The data set covers 16 point defects in crystals that contain nickel. For each of them the table gives the change in volume per atom and substitution energy, calculated with HSE06 in the unnamed code.

```
crystal	crystal structure	defect	change in volume (%)	substitution energy (eV)
InNi	CsCl type	Al-doped, cell of 32 atoms	-1.240	-0.7
MgGa3Ni4	R-3m	Al-doped, cell of 32 atoms	-0.167	-0.5
Ni2Ge	P6_3/mmc	Pt-doped, cell of 36 atoms	1.393	-0.2
V3Ni	Pm-3n	Ti-doped, cell of 32 atoms	0.723	-0.1
Nb2Ni	I4/mcm	Zr-doped, cell of 24 atoms	0.991	-0.1
CaAl2Ni3	P6/mmm	Zr-doped, cell of 36 atoms	-1.581	0.1
SrNi2Ge	P6_3/mmc	Cu-doped, cell of 32 atoms	0.677	0.3
CaNiGe	P4/nmm	Ga-doped, cell of 24 atoms	0.722	0.3
NiCuPd4Sn2	Pmmm	Ag-doped, cell of 32 atoms	1.822	0.5
NiPdGe	P4/nmm	Sn-doped, cell of 24 atoms	2.233	0.6
NiSi	P2_13	In-doped, cell of 32 atoms	2.408	0.7
Al4Ni3Rh	P4/mmm	Cu-doped, cell of 32 atoms	0.670	1.0
NiSi2	fluorite	Mo-doped, cell of 48 atoms	1.503	1.0
Ga5Ni	I4/mcm	Cu-doped, cell of 24 atoms	1.709	1.1
HfNi2Si2	I4/mmm	Ag-doped, cell of 25 atoms	2.490	2.3
GeNi2O4	spinel	Pb-doped, cell of 28 atoms	4.325	3.5
```

As a rule, the change in volume per atom is larger where the substitution energy is higher, though not in every case. Cu-doped Al4Ni3Rh has a higher substitution energy than Pt-doped Ni2Ge (1.0 eV against −0.2 eV), yet its change in volume per atom is smaller (0.670 % against 1.393 %). These are neutral defects. Any atom added or removed is taken from or given to the pure element.